### Comparing effective electron mass, band gap and effective hole mass across crystals that contain yttrium

The effective electron mass, band gap and effective hole mass shown below were not measured but calculated, with LDA in Quantum ESPRESSO, for 6 crystals that contain yttrium. The values of mean atomic mass are not outcomes of the calculations but follow from the formula of each crystal.

| crystal | structure | mean atomic mass (u) | electron mass (mₑ) | band gap (eV) | hole mass (mₑ) |
|---|---|---|---|---|---|
| Y3Al5N8 | Cmm2 | 32.1 | 0.415 | 1.06 | 0.45 |
| YAlO3 | cubic perovskite | 32.8 | 0.439 | 2.83 | 0.73 |
| YScN2 | P3m1 | 40.5 | 0.689 | 1.17 | 0.44 |
| Y2ScGaN4 | R-3m | 43.6 | 0.299 | 0.45 | 0.59 |
| YSc2InN4 | R-3m | 43.7 | 0.382 | 0.59 | 0.40 |
| YGaN2 | R-3m | 46.7 | 0.400 | 1.40 | 0.70 |

As a rule of thumb for this table, a larger band gap mostly comes with a larger effective electron mass, even if not every pair of crystals follows it. Not every pair follows the trend, however. YAlO3 has a larger band gap than YScN2, with 2.83 eV compared with 1.17 eV, but its effective electron mass of 0.439 mₑ is smaller than the 0.689 mₑ of YScN2. It can also help to split the table into groups. The 3 crystals that contain scandium have a mean band gap of 0.74 eV, while the rest have a mean of 1.76 eV.